**Computed Young's modulus, longitudinal speed of sound and minimum optical phonon frequency across crystals of space group Pmn2_1**

The table below lists the Young's modulus, longitudinal speed of sound and minimum optical phonon frequency of 16 crystals of space group Pmn2_1, all calculated with PET-OMat-S in UPET.

| crystal | Young's modulus (GPa) | longitudinal speed of sound (km/s) | min. optical phonon at Γ (cm⁻¹) |
|---|---|---|---|
| TiWO5 | 161 | 6.60 | 30 |
| SrCaH4 | 72 | 5.45 | 94 |
| Cr2AsP | 223 | 6.01 | 147 |
| NiAg2Sn | 53 | 3.58 | 57 |
| ScNbSi2 | 212 | 7.18 | 142 |
| ZrTaIr2Si2 | 258 | 5.29 | 88 |
| Fe3NiP2 | 221 | 6.68 | 125 |
| AlNiPdBi | 80 | 3.86 | 63 |
| GaNiIrBi | 110 | 3.82 | 45 |
| Ni2SiGe | 150 | 5.65 | 123 |
| CuAg2Sn | 52 | 3.39 | 54 |
| CuAgAs2Te2 | 39 | 3.37 | 20 |
| AuRuGe2 | 129 | 4.19 | 53 |
| TiMoSi2 | 236 | 7.18 | 166 |
| InNi2Bi | 78 | 3.57 | 67 |
| NiIrGe | 139 | 4.47 | 63 |

The minimum optical phonon frequency spans from 20 cm⁻¹ for CuAgAs2Te2 up to 166 cm⁻¹ for TiMoSi2. There is a general trend in the table for the minimum optical phonon frequency to be higher where the longitudinal speed of sound is higher. One exception is TiWO5. Its longitudinal speed of sound is higher than that of InNi2Bi (6.60 km/s against 3.57 km/s), yet its minimum optical phonon frequency is lower (30 cm⁻¹ against 67 cm⁻¹). Averaged over the 4 crystals that contain silicon, the minimum optical phonon frequency is 130 cm⁻¹. For the remaining crystals it is 68 cm⁻¹. Similar longitudinal speed of sound does not guarantee similar minimum optical phonon frequency: TiWO5 has 6.60 km/s and 30 cm⁻¹, while Fe3NiP2 has 6.68 km/s and 125 cm⁻¹.